# Outward shift of the neighbours, defect formation energy and maximum shift of a host atom of cadmium vacancies in crystals that contain sulfur

This table gives calculated values of the outward shift of the neighbours, defect formation energy and maximum shift of a host atom for 9 cadmium vacancies in crystals that contain sulfur. All calculations were carried out with PET-OMat-S in UPET.

\begin{tabular}{lrrrrr}
\hline
crystal & crystal structure & defect & mean outward shift of neighbours (Å) & defect formation energy (eV) & max. shift of a host atom (Å) \\
\hline
ZnCd3Te2S2 & Cmm2 & Cd vacancy (site 1 of 2), cell of 31 atoms & -0.223 & 2.17 & 0.53 \\
ZnCd5Te5S & P3m1 & Cd vacancy (site 3 of 5), cell of 35 atoms & -0.215 & 2.32 & 0.25 \\
Cd3TeSeS & Imm2 & Cd vacancy (next to 2 S and 2 Se), cell of 29 atoms & -0.110 & 3.02 & 0.23 \\
ZnCd3Se2S2 & Cm & Cd vacancy (next to 2 S and 2 Se), cell of 31 atoms & -0.116 & 3.33 & 0.29 \\
Zn3Cd2SeS4 & R3m & Cd vacancy (site 2 of 2), cell of 29 atoms & -0.176 & 3.40 & 0.19 \\
Zn2Cd2SeS3 & P3m1 & Cd vacancy (site 1 of 2), cell of 31 atoms & -0.063 & 3.50 & 0.09 \\
Cd3Se2S & P3m1 & Cd vacancy (site 3 of 6), cell of 35 atoms & 0.038 & 3.54 & 0.13 \\
ZnCdSeS & R3m & Cd vacancy, cell of 27 atoms & -0.124 & 3.71 & 0.17 \\
ZnCd3S4 & P-42m & Cd vacancy (site 2 of 2), −0.5\% biaxial strain in the (001) plane, cell of 31 atoms & -0.130 & 3.77 & 0.18 \\
\hline
\end{tabular}

The largest maximum shift of a host atom here is that of the Cd vacancy in ZnCd3Te2S2, 0.53 Å, and the smallest is found for the Cd vacancy in Zn2Cd2SeS3, 0.09 Å. There is a general tendency for the defect formation energy to fall as the maximum shift of a host atom rises: a larger maximum shift of a host atom mostly goes with a lower defect formation energy. The Cd vacancy in ZnCd3S4 and the Cd vacancy in Zn2Cd2SeS3 go against this tendency. The maximum shift of a host atom is larger for the Cd vacancy in ZnCd3S4 (0.18 Å) than for the Cd vacancy in Zn2Cd2SeS3 (0.09 Å), whereas the defect formation energy of the Cd vacancy in ZnCd3S4, 3.77 eV, is higher than that of the Cd vacancy in Zn2Cd2SeS3, 3.50 eV. For the 3 crystals that contain tellurium, the mean maximum shift of a host atom comes to 0.34 Å. For all other crystals it is 0.17 Å.